Numerical experiment: formation energy and maximum atomic spin moment of crystals that contain manganese

The table lists the formation energy and maximum atomic spin moment of 13 crystals that contain manganese, all calculated with PBE in GPAW 26.7.0.

```
crystal      structure  formation energy (eV/atom)  max. spin moment of an atom (μB)
ZrMnO3             R3c                       -2.54                             4.253
Y2MnCoO6         P-6m2                       -2.40                             3.505
Ti2MnCdO6           R3                       -2.30                             4.264
MnCrS4            Cmmm                       -0.41                             2.680
NaLiMn2Te4          Pm                       -0.30                             3.966
MnFeNi5Pd         Amm2                       -0.09                             3.348
MnFe4Ni3Pt2       P4mm                       -0.09                             3.328
MnFeCo2Ni4        Pmm2                       -0.06                             3.132
MnCo2Pt           P4mm                       -0.02                             3.132
MnZn3         P6_3/mmc                        0.00                             3.159
MnFe3Co2          Cmmm                        0.01                             2.616
Mn3Sn         P6_3/mmc                        0.13                             1.703
Ta3Mn3Sn2        P-6m2                        0.13                             1.875
```

Ti2MnCdO6 shows the largest maximum atomic spin moment in the table (4.264 μB), Mn3Sn the smallest (1.703 μB). On the whole, the formation energy is lower where the maximum atomic spin moment is larger. MnZn3 and MnCrS4 do not fit the pattern. With 3.159 μB, MnZn3 has a larger maximum atomic spin moment than MnCrS4 with 2.680 μB, yet the formation energy of MnZn3 (0.00 eV/atom) is higher than that of MnCrS4 (-0.41 eV/atom). Dividing the table by whether the crystals contain oxygen gives a mean maximum atomic spin moment of 4.007 μB for the 3 that do and 2.894 μB for those that do not.